**Computed density of states near the Fermi level and outward shift of the neighbours of selected point defects in crystals that contain niobium**

This table contains 7 point defects in crystals that contain niobium together with their density of states near the Fermi level and outward shift of the neighbours, each calculated with r2SCAN as implemented in the unnamed plane-wave code.

```
crystal	crystal structure	defect	DOS within 0.4 eV of the Fermi level (states/eV per atom)	mean outward shift of neighbours (Å)
NbN	WC type	Nb vacancy, −0.8% biaxial strain in the (0001) plane, cell of 35 atoms	0.18	0.11
Hf2Ta3Nb3C8	Cm	Hf-on-Nb antisite (site 1 of 3), cell of 32 atoms	0.28	0.02
NbSi2	P6_422	Nb-on-Si antisite, cell of 27 atoms	0.33	0.02
Nb3CN2	Amm2	N-on-C antisite, cell of 30 atoms	0.36	0.00
NbPt2Si3	Pmc2_1	Si vacancy (next to 1 Nb, 5 Pt and 2 Si), cell of 23 atoms	0.42	0.01
NbWMo	P3m1	W-on-Nb antisite, cell of 27 atoms	0.44	-0.02
Nb3Ga	Pm-3n	Nb vacancy, cell of 31 atoms	1.05	0.00
```

With some exceptions, the crystals with a higher density of states near the Fermi level are those with a smaller outward shift of the neighbours. An exception is the Si vacancy in NbPt2Si3: its density of states near the Fermi level is higher than that of the N-on-C antisite in Nb3CN2 (0.42 states/eV per atom against 0.36 states/eV per atom), yet its outward shift of the neighbours is larger (0.01 Å against 0.00 Å). The outward shift of the neighbours ranges from -0.02 Å for the W-on-Nb antisite in NbWMo to 0.11 Å for the Nb vacancy in NbN.